This table covers formation energy, band gap and Debye temperature for 16 crystals that contain oxygen. The numbers come from calculations. They were run in the unnamed plane-wave code with r2SCAN.

```
crystal	structure	formation energy (eV/atom)	band gap (eV)	elastic Debye temperature (K)
LaZnSbO	P4/nmm	-1.94	0.20	187.67
CO2	I-42d	-0.99	8.59	1089.17
ZrHf2SnO8	Cm	-3.25	4.51	364.52
MoO3	P6/mmm	-1.96	0.22	707.72
TaPO5	P4/nmm	-2.79	4.41	523.97
K3NaTe2O8	P-3m1	-1.51	3.30	267.66
GaInO3	R3c	-1.93	2.44	510.20
Ca2LiReO6	Fm-3m	-2.47	2.00	500.86
La2MnZnO6	R-3	-2.90	2.38	453.15
ScGaIn2O6	R3	-2.37	3.08	525.63
ZnCd3O4	P-43m	-1.26	0.20	242.66
KLaTi2O6	Fm-3m	-3.30	2.19	691.08
ZnGa2O4	spinel	-2.01	3.24	575.08
Mg2TaO3	P-3m1	-2.48	0.00	613.49
ThSiO4	I4_1/amd	-3.63	5.62	423.73
SrMnWO6	P312	-2.55	2.48	409.13
```

Sort the crystals by Debye temperature. The band gap then shows no clear order. Among these crystals, CO2 has the highest Debye temperature. LaZnSbO has the lowest one.

These calculations do not show whether every crystal here can be made. Some exist only on paper.